The table lists the density of states near the Fermi level, formation energy and volume per atom of 17 crystals that contain niobium, as calculated with PBE in SIESTA. Values of mean atomic mass are taken from the formula and were not calculated.

```
crystal              mean atomic mass (u)  DOS within 0.2 eV of the Fermi level (states/eV per atom)  formation energy (eV/atom)  volume per atom (Å³)
TaNbSe5 (Pm)                           96                                                      0.629                       -0.41                28.699
ZrNbMo2 (P2/m)                         94                                                      1.119                        0.03                17.747
TaNbSe8 (P422)                         91                                                      0.270                       -0.51                23.825
NbW4C5 (I4/mmm)                        89                                                      0.474                        0.04                10.707
Ta2NbCN2 (P-6m2)                       82                                                      0.408                       -1.04                11.141
HfNbSiC (R3m)                          78                                                      0.716                       -0.59                14.973
NbWCO (P3m1)                           76                                                      0.864                       -0.58                12.907
TaNbCN (P4/mmm)                        75                                                      0.413                       -0.90                11.028
TaNb2WC4 (R3m)                         75                                                      0.355                       -0.45                11.100
NbZn2 (cubic Laves)                    75                                                      0.419                       -0.21                14.908
ScNbFe2Mo2 (Imm2)                      74                                                      1.114                       -0.01                15.415
Nb2WCN2 (P-6m2)                        68                                                      0.278                       -0.77                10.963
NbAl (P-3m1)                           60                                                      0.713                       -0.02                17.472
NbCr2MoN2 (P4mm)                       53                                                      0.430                       -0.63                11.039
Nb3V2CN4 (Immm)                        45                                                      0.509                       -1.07                10.212
NbVN2 (Pmm2)                           43                                                      0.135                       -1.32                 9.893
NbVC2 (R-3m)                           42                                                      0.445                       -0.55                10.231
```

The volume per atom is largest for TaNbSe5 and smallest for NbVN2, with values of 28.699 Å³ and 9.893 Å³ respectively. In general, the mean atomic mass is higher where the volume per atom is larger. One exception is given by NbAl and NbW4C5, with values of volume per atom of 17.472 Å³ and 10.707 Å³ and values of mean atomic mass of 60 u and 89 u. Here the crystal with the larger volume per atom, NbAl, has the lower mean atomic mass. Among the listed crystals, 9 contain carbon. Their mean volume per atom is 11.474 Å³, compared with 17.375 Å³ for the rest.